# Films with (100) faces: work function and surface energy

Work function and surface energy of 7 films with (100) faces, from PBEsol calculations in Quantum ESPRESSO 7.5.

| crystal | crystal structure | film | work function (eV) | surface energy (J/m²) |
|---|---|---|---|---|
| TiW(100) | Cmmm | 4.7 Å | 3.71 | 2.878 |
| Ta2WMo2(100) | C2/m | 6.5 Å | 4.10 | 3.421 |
| Pb5Se3S2(100) | I4/mmm | 6.4 Å | 4.38 | 0.594 |
| Bi2SO2(100) | I4/mmm | 5.7 Å | 4.33 | 0.906 |
| Ba3Ge2(100) | P4_32_12 | 6.2 Å | 2.34 | 0.460 |
| CoNi2Si6(100) | I4/mmm | 3.8 Å | 4.70 | 1.669 |
| TiCu(100) | P4/nmm | 9.2 Å | 3.71 | 2.295 |

Surface energy ranges from 0.460 J/m² for Ba3Ge2(100) to 3.421 J/m² for Ta2WMo2(100). No clear link between work function and surface energy appears here.